## Computed volume per atom and elastic constant C33 across crystals of space group R3m

Listed are 14 crystals of space group R3m together with their volume per atom and elastic constant C33. The numbers come from calculations with PET-OMAD-S+D3(BJ), run in UPET 0.3.1. The mean atomic mass in the table is taken from the formula, not from the calculations.

```
crystal,mean atomic mass (u),volume per atom (Å³),C33 (GPa)
AlIn4As5,86,26.3,111
MgSnN2,43,13.7,232
Si4SnC5,29,11.2,491
Al4Ga3As6N,56,20.3,162
Zn2NCl,45,15.7,65
BiSbSe3,114,25.7,70
Al5AsP4,33,20.4,157
Si4GeC5,25,10.5,520
SnPbSb2,142,37.8,53
Al4In3As4P3,60,23.3,134
InAs3Se3S3,67,20.5,62
Al4B3As6N,43,16.5,241
Al2GaIn2N5,42,12.4,356
Ga5In2P7,57,21.0,156
```

The highest elastic constant C33 in the table belongs to Si4GeC5, at 520 GPa. At the other end, SnPbSb2 has the lowest elastic constant C33, at 53 GPa. By and large, the elastic constant C33 and the mean atomic mass move in opposite directions here: where the elastic constant C33 is higher, the mean atomic mass is usually lower. The trend does not hold for Al4In3As4P3 compared with Zn2NCl. Although Al4In3As4P3 has the higher elastic constant C33, 134 GPa against 65 GPa, its mean atomic mass of 60 u is higher than the 45 u of Zn2NCl.